## Calculated minimum direct gaps of crystals of space group R3m that contain phosphorus

The data set covers 14 crystals of space group R3m that contain phosphorus. Their minimum direct gaps are computed values, from LDA calculations run in CP2K 2026.2. The calculations use structures previously relaxed with a different method, PBEsol. The column giving mean atomic mass is obtained from each formula and is not an outcome of the calculations. Not every crystal in this data set has necessarily been made. The calculations do not settle that question, and some entries are purely theoretical.

| crystal | minimum direct gap (eV) | mean atomic mass (u) |
|---|---|---|
| Al3In2P5 | 1.39 | 47 |
| AlGa3As2P2 | 0.99 | 56 |
| Ca3BiPO8 | 1.53 | 38 |
| Ga5As2P3 | 0.87 | 59 |
| Al8Sb3AsP4 | 0.50 | 49 |
| Ca3AsPO8 | 4.26 | 27 |
| Al3GaAsP3 | 1.58 | 40 |
| Al4AsP3 | 2.19 | 34 |
| Al4In3As4P3 | 0.73 | 60 |
| GaInP2 | 0.50 | 62 |
| AlInAsP | 0.71 | 62 |
| Ga5As4P | 0.45 | 68 |
| Ca3SbPO8 | 3.29 | 31 |
| Al3Ga2As3P2 | 1.09 | 51 |

Crystals with a larger minimum direct gap generally have a lower mean atomic mass, although the pattern is not without exceptions. Ga5As2P3 and Al8Sb3AsP4 go against this tendency. The minimum direct gap of Ga5As2P3 is larger (0.87 eV compared with 0.50 eV), but its mean atomic mass, at 59 u, is higher than the 49 u of Al8Sb3AsP4. The values of minimum direct gap span from 0.45 eV (Ga5As4P) up to 4.26 eV (Ca3AsPO8). For Ca3AsPO8 4.26 eV, Ca3SbPO8 3.29 eV, Ca3BiPO8 1.53 eV, the minimum direct gap decreases without interruption as the changing element moves down its group.